Table of outward shift of the neighbours, maximum shift of a host atom and defect formation energy for point defects in crystals that contain zirconium

The table below gives the outward shift of the neighbours, maximum shift of a host atom and defect formation energy of 8 point defects in crystals that contain zirconium, calculated with PET-OMAD-S in UPET.

```
crystal     crystal structure                                                              defect  mean outward shift of neighbours (Å)  max. shift of a host atom (Å)  defect formation energy (eV)
ZrHfC2                   R-3m                                 Zr-on-Hf antisite, cell of 28 atoms                                 0.013                          0.013                         0.156
ZrOs                CsCl type                                        Os vacancy, cell of 31 atoms                                -0.038                          0.038                         0.555
SrZrAs2                  R-3m                                        Zr vacancy, cell of 27 atoms                                -0.043                          0.091                         6.229
Zr2CN                    Pmmm  C vacancy, +3% biaxial strain in the (100) plane, cell of 31 atoms                                 0.097                          0.121                         1.386
ZrTaIr2Si2             Pmn2_1   Zr-on-Si antisite (next to 4 Ir, 2 Ta and 3 Zr), cell of 24 atoms                                 0.108                          0.160                         3.746
Zr2HfTiSi8                 Cm                   Ti-on-Si antisite (site 3 of 6), cell of 24 atoms                                 0.055                          0.169                         1.148
ZrHfTi2Si8                 Cm                   Ti-on-Si antisite (site 2 of 6), cell of 24 atoms                                 0.029                          0.186                        -0.124
Zr2CS                P6_3/mmc                                  Zr-on-C antisite, cell of 32 atoms                                 0.193                          0.394                         9.027
```

- The outward shift of the neighbours and the maximum shift of a host atom tend to rise together: crystals with a larger outward shift of the neighbours mostly show a larger maximum shift of a host atom.
- For the Zr-on-Hf antisite in ZrHfC2 and the Zr vacancy in SrZrAs2 the tendency is reversed. The outward shift of the neighbours is 0.013 Å for the Zr-on-Hf antisite in ZrHfC2 and -0.043 Å for the Zr vacancy in SrZrAs2, while the maximum shift of a host atom is 0.013 Å and 0.091 Å, so that the maximum shift of a host atom of the Zr-on-Hf antisite in ZrHfC2 is smaller despite its larger outward shift of the neighbours.
- Another exception is the C vacancy in Zr2CN, whose outward shift of the neighbours of 0.097 Å is larger than that of the Ti-on-Si antisite in ZrHfTi2Si8 (0.029 Å), while its maximum shift of a host atom (0.121 Å) is nonetheless smaller than the value for the Ti-on-Si antisite in ZrHfTi2Si8 (0.186 Å).

The defects are neutral, and their energies refer to atoms exchanged with the pure elements.